Here we look at 9 films with (001) faces. For each one the table gives density of states near the Fermi level and mean nearest-neighbour distance, calculated with PBE using SIESTA.

\begin{tabular}{lrrrr}
\hline
crystal & crystal structure & film & DOS within 0.2 eV of the Fermi level (states/eV per atom) & mean nearest-neighbour distance (Å) \\
\hline
CoNiSi4(001) & C2/m & 12.9 Å & 0.381 & 2.3129 \\
MgZn(001) & C2/m & 13.8 Å & 0.340 & 2.7603 \\
NiSi(001) & P2\_13 & 8.9 Å & 0.355 & 2.3404 \\
W(001) & bcc & 9.6 Å & 0.982 & 2.6840 \\
Cu2Ru(001) & I4/mmm & 17.5 Å & 0.927 & 2.5579 \\
CoNi2CuRu(001) & – & 12 Å, Ru at the surface & 1.303 & 2.4544 \\
TiSi2(001) & Cmcm & 5.3 Å & 0.524 & 2.5051 \\
Na(001) & Pm-3n & 7.5 Å & 0.382 & 3.3425 \\
Cr5Se4O6(001) & – & 7 Å, Se at the surface & 0.564 & 1.9321 \\
\hline
\end{tabular}

The mean nearest-neighbour distance and the density of states near the Fermi level show no clear relation in this table. Of the crystals in the table, 3 contain silicon. These have a mean density of states near the Fermi level of 0.420 states/eV per atom. The other crystals have a mean of 0.750 states/eV per atom. The highest density of states near the Fermi level in this set belongs to CoNi2CuRu(001), and the lowest density of states near the Fermi level belongs to MgZn(001). Their values are 1.303 states/eV per atom and 0.340 states/eV per atom.